We calculated the formation energy and effective hole mass of 10 crystals that contain gallium with PBE, using VASP 6.6.1. The results are summarized in the table.

```
crystal      structure  formation energy (eV/atom)  hole mass (mₑ)
Al3Ga2InSb6         P1                      -0.142            0.08
Al3Ga2As5          R3m                      -0.430            0.15
Al3GaAs3P           Cm                      -0.477            0.22
Al4GaP5          I-4m2                      -0.587            0.32
ScAlGa2N4         Cmm2                      -0.725            0.45
Al3GaPN3        P6_3mc                      -0.863            0.57
GaBiO3            C2/m                      -1.380            0.74
Cs2Ga2Te3S          P1                      -0.809            1.25
AlGaS3              Cc                      -0.856            1.55
La2GaInO6          R-3                      -2.568            1.62
```

The effective hole mass is largest for La2GaInO6 and smallest for Al3Ga2InSb6, with values of 1.62 mₑ and 0.08 mₑ. Crystals with a higher formation energy tend to have a smaller effective hole mass.

One exception is Cs2Ga2Te3S. Its formation energy of -0.809 eV/atom is higher than the -0.863 eV/atom of Al3GaPN3, but its effective hole mass, 1.25 mₑ, is larger than that of Al3GaPN3, 0.57 mₑ. The same kind of exception appears for AlGaS3 and GaBiO3. Of the two, AlGaS3 has the higher formation energy, -0.856 eV/atom against -1.380 eV/atom, but its effective hole mass is larger: 1.55 mₑ against 0.74 mₑ for GaBiO3. For Al3GaPN3 and AlGaS3, the formation energy is almost the same (-0.863 eV/atom against -0.856 eV/atom), whereas the effective hole mass differs clearly (0.57 mₑ against 1.55 mₑ).

Not all of these crystals have necessarily been made. Calculations like these cannot tell, and some exist only on paper.